Using r2SCAN as implemented in VASP 6.6.1, the effective electron mass and effective hole mass were computed for 8 crystals that contain gallium. The table summarizes these values.

| crystal | electron mass (mₑ) | hole mass (mₑ) |
|---|---|---|
| AlGa2In2Sb5 (C222_1) | 0.028 | 0.067 |
| AlGaIn4As6 (Cm) | 0.035 | 0.083 |
| Ga3In2As4P (R3m) | 0.037 | 0.104 |
| Al5Ga3As8 (P3m1) | 0.145 | 0.248 |
| Al2Ga2InN5 (R3m) | 0.214 | 0.677 |
| KGaS2 (I-42d) | 0.395 | 0.815 |
| Sc4Ga3N7 (C2/m) | 0.468 | 0.543 |
| AlGaSb4N6 (Cm) | 1.060 | 1.790 |

In general, the effective electron mass is larger where the effective hole mass is larger, with some exceptions. A case that does not fit is that of Al2Ga2InN5 and Sc4Ga3N7. The effective hole mass is 0.677 mₑ for Al2Ga2InN5 and 0.543 mₑ for Sc4Ga3N7, and the effective electron mass is 0.214 mₑ and 0.468 mₑ, so the crystal with the larger effective hole mass here has the smaller effective electron mass. If the table is divided into the 3 crystals that contain nitrogen and the others, the mean effective hole mass of the two groups is 1.003 mₑ and 0.263 mₑ respectively. Of all the entries, AlGa2In2Sb5 shows the smallest effective hole mass and AlGaSb4N6 the largest, with values of 0.067 mₑ and 1.790 mₑ respectively.